Calculated minimum optical phonon frequency and band gap for crystals of two elements

These 6 crystals of two elements are listed with their minimum optical phonon frequency and band gap, which we calculated with BLYP+D3(BJ) in SIESTA.

| crystal | structure | min. optical phonon at Γ (cm⁻¹) | band gap (eV) |
|---|---|---|---|
| MgCl2 | R-3m | 166.2 | 5.6 |
| KN3 | R-3m | 140.7 | 4.2 |
| LiN3 | R-3m | 128.4 | 3.2 |
| ZnO | wurtzite | 108.4 | 1.1 |
| Ba2Si | antifluorite | 83.6 | 0.4 |
| CdO | wurtzite | 61.7 | 0.0 |

MgCl2 has the highest minimum optical phonon frequency in the table, 166.2 cm⁻¹, while CdO has the lowest, 61.7 cm⁻¹. The ranking by minimum optical phonon frequency and the ranking by band gap match without exception.